## Computed volume per atom and density for crystals that contain hafnium

Calculations with PBE, carried out in VASP, provide the volume per atom and density of the 14 crystals that contain hafnium listed below.

```
crystal             volume per atom (Å³)  density (g/cm³)
Sr2HfRuO6 (P4/mbm)                 13.13             6.97
CaHfAl2O6 (Imm2)                   10.20             6.00
Zr3HfS8 (C2/m)                     20.44             4.80
Y2Zr3Hf2Ti (Fmm2)                  24.19             7.35
Hf3Ti2Ta3 (Pmma)                   19.47            12.51
Zr3Hf3SiN7 (I4mm)                  11.63             9.54
Hf3V2N5 (R-3m)                     10.59            11.09
HfCo2NiSi4 (Pm)                    13.41             7.24
Zr3Hf3N4 (C2/m)                    14.28            10.06
Zr2HfSiO8 (I-42m)                  10.86             6.59
ZrHfN2 (Cm)                        11.90            10.39
HfWN (P3m1)                        13.76            15.14
Hf2Ru5N7 (C2/m)                    10.31            11.05
HfW2N3 (P-3m1)                     10.73            15.17
```

At 24.19 Å³, the volume per atom of Y2Zr3Hf2Ti is the largest in this set. That of CaHfAl2O6, at 10.20 Å³, is the smallest. The volume per atom and the density of these crystals do not appear to be related in any clear way. The density of a crystal is its mean atomic mass divided by its volume per atom. For mass in u and volume in Å³, a factor of 1.6605 converts the result to g/cm³. Separating the 7 crystals that contain nitrogen from the rest gives mean volumes per atom of 11.89 Å³ and 15.96 Å³, respectively. A close match in volume per atom does not imply a close match in density. The volume per atom of CaHfAl2O6 is 10.20 Å³ and that of Hf2Ru5N7 is 10.31 Å³, while the corresponding densities are 6.00 g/cm³ and 11.05 g/cm³.